We calculated the volume per atom, band gap and density of 8 crystals of space group R-3m with LDA, using VASP 6.6.1, and collected the results in this table.

| crystal | volume per atom (Å³) | band gap (eV) | density (g/cm³) |
|---|---|---|---|
| Bi | 33.87 | 0.00 | 10.25 |
| PtTe | 22.03 | 0.00 | 12.16 |
| Co3Sn2S2 | 14.57 | 0.00 | 7.79 |
| In2Ni3S2 | 15.13 | 0.00 | 7.37 |
| Bi2Se3 | 27.21 | 0.04 | 7.99 |
| MnS | 17.23 | 0.49 | 4.19 |
| B | 6.99 | 1.38 | 2.57 |
| LaAgS2 | 21.19 | 2.07 | 6.09 |

There is a general tendency here: the band gap is mostly smaller where the density is higher. Bi2Se3 doesn't follow this tendency: its density is higher than that of In2Ni3S2 (7.99 g/cm³ against 7.37 g/cm³), yet its band gap is larger (0.04 eV against 0.00 eV).